The Fermi velocity and volume per atom of crystals of four elements

The following table gives the Fermi velocity and volume per atom of 6 crystals of four elements. Every value in it was calculated with r2SCAN in GPAW.

| crystal | mean Fermi velocity (×10⁵ m/s) | volume per atom (Å³) |
|---|---|---|
| TiGeSnC (P3m1) | 2.819 | 18.46 |
| LiZnAuSn (F-43m) | 11.290 | 17.54 |
| LiZnPtSn (F-43m) | 10.350 | 15.87 |
| AlAgPtRh (Pmmm) | 3.846 | 14.98 |
| AuSbTeSe (R3m) | 8.837 | 25.23 |
| AlCuAgPt (Pmmm) | 7.799 | 14.49 |

If there is a connection between volume per atom and Fermi velocity in these crystals, the table does not show it clearly. Among the 3 crystals that contain platinum, the volume per atom averages 15.11 Å³. Among the others it averages 20.41 Å³.

Whether all of these crystals can actually be made is not something these calculations reveal, and some are known only on paper.